Calculated Young's modulus and mean nearest-neighbour distance for crystals that contain titanium

We calculated the Young's modulus and mean nearest-neighbour distance of 11 crystals that contain titanium with PET-OMat-S, using UPET, and the results are collected in the table. The mean atomic mass comes straight from the formula and is not an outcome of the calculations. These results say nothing about whether every crystal here can be made, and some of them exist only on paper.

```
crystal              mean atomic mass (u)  Young's modulus (GPa)  mean nearest-neighbour distance (Å)
TiCrN2 (Imma)                       31.97                 305.63                                2.085
TiNb7N8 (P2/m)                      50.64                 264.32                                2.166
Ti5Al10Mo (P4mm)                    37.82                 171.39                                2.749
HfTi5Cr2N8 (I4/mmm)                 39.62                 342.02                                2.068
TiNiWMoGe8 (Pm)                     80.62                 163.27                                2.581
TiCo6Si3Ge3 (P6mm)                  54.12                 275.08                                2.382
TiCo6Si3Ge3 (P-6m2)                 54.12                 284.31                                2.380
CaTiMn4Si4 (C2/m)                   42.00                 158.57                                2.435
YTiFe4 (F-43m)                      60.03                 128.73                                2.617
ZrTi3Co4Sb4 (P-43m)                 79.80                 188.20                                2.564
TiAu (CsCl type)                   122.42                  64.91                                2.831
```

Of all the crystals listed, HfTi5Cr2N8 has the highest Young's modulus (342.02 GPa) and TiAu the lowest (64.91 GPa). There is an inverse tendency here: a larger mean nearest-neighbour distance usually comes with a lower Young's modulus. The tendency does not always hold. For Ti5Al10Mo the mean nearest-neighbour distance is 2.749 Å, for CaTiMn4Si4 it is 2.435 Å. The Young's modulus of Ti5Al10Mo is 171.39 GPa, which is higher than the 158.57 GPa of CaTiMn4Si4.